The table lists the formation energy, density and mean nearest-neighbour distance of 7 crystals that contain silicon, calculated with PBEsol in Quantum ESPRESSO. The mean atomic mass comes from the formula, not from the calculations.

| crystal | structure | formation energy (eV/atom) | mean atomic mass (u) | density (g/cm³) | mean nearest-neighbour distance (Å) |
|---|---|---|---|---|---|
| Zr3SiC4 | P-43m | -0.0115 | 43.7 | 5.0 | 2.033 |
| Si3Ge5Sn2 | I-4m2 | 0.0683 | 68.5 | 4.7 | 2.479 |
| NiIr3Si4 | R3 | -0.6169 | 93.5 | 12.2 | 2.418 |
| Si2GeC3 | P6_3mc | -0.0543 | 27.5 | 4.2 | 1.896 |
| LaMnSi | P4/nmm | -0.5119 | 74.0 | 6.2 | 2.599 |
| SiP2C | P1 | 0.2270 | 25.5 | 2.8 | 1.902 |
| ZrSiO4 | R-3m | -2.5447 | 30.6 | 5.4 | 1.947 |

The mean atomic mass and the density tend to increase together across the table. An exception is Si3Ge5Sn2: its mean atomic mass is higher than that of ZrSiO4 (68.5 u against 30.6 u), yet its density is lower (4.7 g/cm³ against 5.4 g/cm³). With a volume per atom of 23.96 Å³ against 9.32 Å³, the atoms of Si3Ge5Sn2 occupy more room than those of ZrSiO4, and this more than offsets their greater mass, making Si3Ge5Sn2 the less dense crystal. The 3 crystals that contain carbon have a mean density of 4.0 g/cm³, the others one of 7.1 g/cm³.